Computed product of resistivity and mean free path, formation energy, density of states near the Fermi level and mean nearest-neighbour distance for crystals of two elements

We calculated the product of resistivity and mean free path, formation energy, density of states near the Fermi level and mean nearest-neighbour distance of 6 crystals of two elements with r2SCAN+D3(BJ), using the unnamed plane-wave code, and the results are given below.

| crystal | resistivity × mean free path (×10⁻¹⁶ Ω m²) | formation energy (eV/atom) | DOS within 0.2 eV of the Fermi level (states/eV per atom) | mean nearest-neighbour distance (Å) |
|---|---|---|---|---|
| V2Ga (I4/mmm) | 10.1 | -0.256 | 0.83 | 2.5521 |
| V2Al (I4/mmm) | 10.5 | -0.220 | 0.82 | 2.5487 |
| V2Sn (I4/mmm) | 12.7 | -0.115 | 0.63 | 2.6267 |
| V2In (I4/mmm) | 12.0 | -0.016 | 0.63 | 2.6108 |
| RuO2 (rutile) | 13.9 | -1.190 | 0.48 | 1.9302 |
| IrO2 (rutile) | 12.0 | -0.949 | 0.47 | 1.9538 |

A larger product of resistivity and mean free path tended to go with a lower density of states near the Fermi level. V2Sn and IrO2 went against this. V2Sn had the larger product of resistivity and mean free path, 12.7 ×10⁻¹⁶ Ω m² against 12.0 ×10⁻¹⁶ Ω m², but its density of states near the Fermi level, 0.63 states/eV per atom, was higher than the 0.47 states/eV per atom of IrO2. For product of resistivity and mean free path, the extremes were RuO2 at 13.9 ×10⁻¹⁶ Ω m² and V2Ga at 10.1 ×10⁻¹⁶ Ω m². Along V2Al 10.5 ×10⁻¹⁶ Ω m², V2Ga 10.1 ×10⁻¹⁶ Ω m², V2In 12.0 ×10⁻¹⁶ Ω m², with one element stepping down its group, the product of resistivity and mean free path went up at some steps and down at others.